# Films that contain nickel: mean nearest-neighbour distance and work function

Below are PBE results for 16 films that contain nickel. The calculations were run in CP2K and give the mean nearest-neighbour distance and work function of each crystal.

| crystal | crystal structure | film | mean nearest-neighbour distance (Å) | work function (eV) |
|---|---|---|---|---|
| YNi2B2C(100) | I4/mmm | 7.0 Å | 1.837 | 4.05 |
| Ni3S2(10-11) | R32 | 12.2 Å | 2.235 | 4.65 |
| CoNiSi2(010) | Pmc2_1 | 11.5 Å | 2.259 | 3.97 |
| Ni2SeS(11-20) | P-6m2 | 7.1 Å | 2.261 | 4.90 |
| Ni3PdSi4(001) | – | 11 Å, Pd at the surface | 2.297 | 4.56 |
| NiAs2(100) | Pnnm | 11.7 Å | 2.334 | 4.72 |
| AlNi4Ge3(001) | – | 12 Å, Al at the surface | 2.352 | 3.79 |
| Ni4PdSi5(001) | – | 11 Å, Pd at the surface | 2.364 | 4.67 |
| VNiPt(001) | – | 8 Å, Pt at the surface | 2.486 | 5.10 |
| VNiAg(001) | – | 8 Å, Ag at the surface | 2.495 | 4.26 |
| AlNi2Pt(110) | – | 8 Å, Pt at the surface | 2.499 | 5.06 |
| Ni3Te2S(10-10) | – | 10 Å, S at the surface | 2.530 | 5.17 |
| ZrNi(001) | Cmcm | 8.0 Å | 2.576 | 4.00 |
| In2Ni3Sb2(001) | – | 10 Å, Ni at the surface | 2.576 | 4.47 |
| Ni2Mo(001) | Immm | 3.8 Å | 2.594 | 4.97 |
| HfNi(010) | – | 15 Å, Hf at the surface | 2.616 | 3.94 |

Of all crystals listed, HfNi(010) has the largest mean nearest-neighbour distance (2.616 Å). YNi2B2C(100) has the smallest mean nearest-neighbour distance (1.837 Å). Mean nearest-neighbour distance and work function show no clear relation in this table.